For 8 films that contain copper, the surface energy and mean nearest-neighbour distance were calculated with PET-MAD-S 1.6 in UPET and collected in the table below.

| crystal | crystal structure | film | surface energy (J/m²) | mean nearest-neighbour distance (Å) |
|---|---|---|---|---|
| NaCu4Sb2(11-20) | R-3m | 6.4 Å | 0.66 | 2.56 |
| CuAu2Sn3(10-10) | P-3m1 | 11.1 Å | 0.75 | 2.69 |
| SrCuAs(11-20) | P6_3/mmc | 4.2 Å | 0.91 | 2.53 |
| Al5Cu(001) | P2/m | 13.3 Å | 0.98 | 2.69 |
| CuAsS(001) | Pnma | 10.7 Å | 1.10 | 2.22 |
| ZnAl4Cu(100) | I422 | 12.4 Å | 1.20 | 2.50 |
| Al4CuPt(101) | P4/mmm | 10.1 Å | 1.23 | 2.48 |
| LaCu2Si2(100) | I4/mmm | 8.2 Å | 1.44 | 2.50 |

Where the mean nearest-neighbour distance was larger, the surface energy was mostly lower. An example that did not follow was LaCu2Si2(100) against CuAsS(001). The mean nearest-neighbour distance was 2.50 Å for LaCu2Si2(100) and 2.22 Å for CuAsS(001), yet the surface energy of LaCu2Si2(100) (1.44 J/m²) was higher than that of CuAsS(001) (1.10 J/m²).